Calculated values of change in volume per atom and distance to the site's neighbours for point defects in crystals that contain copper

We calculated the change in volume per atom and distance to the site's neighbours of 13 point defects in crystals that contain copper with MACE-MPA-0, running MACE 0.3.16, and the values are set out in the table below.

| crystal | crystal structure | defect | change in volume (%) | mean distance to neighbours (Å) |
|---|---|---|---|---|
| NiCu | R-3m | 12.5% Li | 0.55 | 2.53 |
| MgZn4CuO6 | P3m1 | 8.33% Al | -0.44 | 1.81 |
| NaCuSe | P4/nmm | Cd-doped, cell of 24 atoms | 3.37 | 2.69 |
| CaCu2SnSe4 | I-4 | Ni-doped, cell of 32 atoms | -0.71 | 2.38 |
| Ga2CuAgSe4 | I-4 | Pb-doped, cell of 32 atoms | 4.32 | 2.92 |
| La2Al7Cu | P4mm | 10% Ba | 1.06 | 3.47 |
| CuBr | zinc blende | S-doped, cell of 32 atoms | -1.37 | 2.19 |
| Cu | fcc | 6.25% V | 1.52 | 2.59 |
| ZnCu2GeTe4 | I-42m | Ga-doped, cell of 32 atoms | 0.51 | 2.72 |
| LaCu2Si2 | I4/mmm | Pt-doped, cell of 25 atoms | 0.64 | 2.47 |
| AlCu | C2/m | In-doped, cell of 30 atoms | 2.00 | 2.80 |
| In2CuO4 | spinel | Co-doped, cell of 28 atoms | -3.27 | 2.00 |
| Cu2ZnSnSe4 | I-42m | Zr-doped, cell of 40 atoms | -0.17 | 2.58 |

The distance to the site's neighbours and the change in volume per atom went largely together: a larger distance to the site's neighbours usually came with a larger change in volume per atom. This did not hold for La2Al7Cu with 10% Ba and Cd-doped NaCuSe. The distance to the site's neighbours of La2Al7Cu with 10% Ba was larger (3.47 Å against 2.69 Å), while its change in volume per atom was smaller (1.06 % against 3.37 %). The change in volume per atom ranged from -3.27 % for Co-doped In2CuO4 to 4.32 % for Pb-doped Ga2CuAgSe4.